**Lattice parameter a and lattice parameter b of crystals of space group P2_1 that contain germanium from calculation**

Here I collect 11 crystals of space group P2_1 that contain germanium and give their lattice parameter a and lattice parameter b, each calculated with PBEsol using GPAW.

```
crystal	a (Å)	b (Å)
Ge5Pb	6.055	6.0964
SiGeAs2O	6.040	6.0924
Co2GeSeS2	5.521	5.5183
SiGeN2O	5.389	5.0002
IrMoGe2	4.934	4.8422
Ru2SiGe	4.757	4.7645
CoIrGe2	4.733	4.7355
NiRuGe2	4.700	4.7599
Mn2SiGe	4.566	4.5649
Co2SiGe	4.485	4.4862
CoPtSiGe	4.484	4.4410
```

The largest lattice parameter a in the table belongs to Ge5Pb, at 6.055 Å, and the smallest to CoPtSiGe, at 4.484 Å. On the whole, the lattice parameter a is larger where the lattice parameter b is larger, though not in every case. NiRuGe2 and CoIrGe2 go against this: with 4.7599 Å against 4.7355 Å, NiRuGe2 has the larger lattice parameter b, while its lattice parameter a (4.700 Å) is smaller than that of CoIrGe2 (4.733 Å).